**Table of band gap and density for crystals that contain sulfur**

Below are 15 crystals that contain sulfur with their band gap and density. The values come from calculations with MS0, run in VASP.

```
crystal            band gap (eV)  density (g/cm³)
Zn2HgS3 (R3m)              1.105            5.441
ZrS (wurtzite)             0.000            4.695
ZrS (zinc blende)          0.000            4.321
Na2ZnSnSe3S (Cm)           0.834            4.100
MgZn2S3 (R3m)              3.023            3.360
Zn2Hg2TeS3 (P3m1)          0.000            6.341
AlAgS2 (P6_3/mmc)          2.304            4.201
Hg4Se3S (P-43m)            0.000            7.833
Au3PS4 (I-42m)             0.000            7.521
ZrS (P4/nmm)               0.000            5.671
AgGaS2 (I-42d)             1.463            4.644
Cd4Se3S (P-43m)            1.091            5.311
GeSnSeS (R3m)              0.371            5.255
Mg2Zn2TeS3 (P3m1)          0.774            3.556
SnS2 (I-42d)               2.477            3.423
```

The mean band gap is 0.000 eV for the 3 crystals that contain zirconium and 1.120 eV for the rest. Most pairs of crystals follow one pattern. The one with the larger band gap has the lower density. An exception is Zn2HgS3. It has a larger band gap than ZrS (zinc blende) (1.105 eV and 0.000 eV), yet a higher density (5.441 g/cm³ and 4.321 g/cm³). Some of these crystals exist only on paper. Calculations of this kind do not show which ones can be made.